This table holds calculated maximum shift of a host atom and outward shift of the neighbours for 12 point defects in crystals that contain silicon. The method is PBEsol, the program GPAW 26.7.0.

```
crystal     crystal structure                                                                       defect  max. shift of a host atom (Å)  mean outward shift of neighbours (Å)
Si4Sn                      Cm                                   Si vacancy (site 5 of 8), cell of 29 atoms                          0.726                                -0.326
SiGe2Pb                 P-4m2                                                 Ge vacancy, cell of 31 atoms                          0.674                                -0.410
SiGe15                   P3m1                                  Ge vacancy (site 9 of 15), cell of 47 atoms                          0.591                                -0.472
SiGe2Sn                 I-42d          Si vacancy, −3% biaxial strain in the (001) plane, cell of 31 atoms                          0.497                                -0.493
Si3Ge                    P3m1                                   Si vacancy (site 7 of 9), cell of 47 atoms                          0.473                                -0.117
WSiC2                     R3m                                           C-on-Si antisite, cell of 28 atoms                          0.350                                -0.278
ZrSi2Ge3N8               R-3m                                   N vacancy (next to 1 Si), cell of 27 atoms                          0.335                                 0.013
SiSn              zinc blende                                                 Si vacancy, cell of 31 atoms                          0.283                                -0.283
Si                    diamond                                                 Si vacancy, cell of 53 atoms                          0.176                                -0.176
SiGe5N8                   I-4                            Si-on-Ge antisite (site 2 of 2), cell of 28 atoms                          0.098                                -0.094
WSi2                   I4/mmm  W-on-Si antisite, −0.5% biaxial strain in the (001) plane, cell of 27 atoms                          0.040                                 0.017
Si2GeSn                 P-4m2                                          Ge-on-Si antisite, cell of 32 atoms                          0.038                                 0.037
```

Maximum shift of a host atom and outward shift of the neighbours tend to move in opposite directions, a larger maximum shift of a host atom mostly paired with a smaller outward shift of the neighbours. Compare the Si vacancy in Si4Sn with the Si vacancy in SiGe2Sn: maximum shift of a host atom 0.726 Å against 0.497 Å, outward shift of the neighbours -0.326 Å against -0.493 Å. The maximum shift of a host atom of the Si vacancy in Si4Sn is larger, and still its outward shift of the neighbours is larger. The largest maximum shift of a host atom in the table belongs to the Si vacancy in Si4Sn, 0.726 Å, the smallest to the Ge-on-Si antisite in Si2GeSn, 0.038 Å.